**Results for single layers: ionisation energy, mean nearest-neighbour distance and electron affinity**

Below are 8 single layers with their ionisation energy, mean nearest-neighbour distance and electron affinity, as calculated in GPAW with PBEsol.

<table>
<tr><th>crystal</th><th>ionisation energy (eV)</th><th>mean nearest-neighbour distance (Å)</th><th>electron affinity (eV)</th></tr>
<tr><td>Zn3CdBr8</td><td>6.98</td><td>2.6237</td><td>3.52</td></tr>
<tr><td>Sn2SeS3</td><td>6.17</td><td>2.5897</td><td>5.28</td></tr>
<tr><td>VCr2CoCl12</td><td>5.81</td><td>2.2844</td><td>5.74</td></tr>
<tr><td>Zr3TiSe4S4</td><td>5.59</td><td>2.5202</td><td>5.45</td></tr>
<tr><td>VSe2</td><td>5.50</td><td>2.4756</td><td>5.47</td></tr>
<tr><td>Bi2Sb4Te3Se6</td><td>5.44</td><td>2.8528</td><td>4.73</td></tr>
<tr><td>ScSbTe3</td><td>5.24</td><td>2.8968</td><td>4.87</td></tr>
<tr><td>Pb4S3O</td><td>3.91</td><td>2.5689</td><td>3.10</td></tr>
</table>

On the whole, the mean nearest-neighbour distance and the electron affinity move in opposite directions: a larger mean nearest-neighbour distance tends to come with a smaller electron affinity. ScSbTe3 and Pb4S3O do not follow this. The mean nearest-neighbour distance of ScSbTe3 is larger (2.8968 Å versus 2.5689 Å), but its electron affinity of 4.87 eV is larger than the 3.10 eV of Pb4S3O.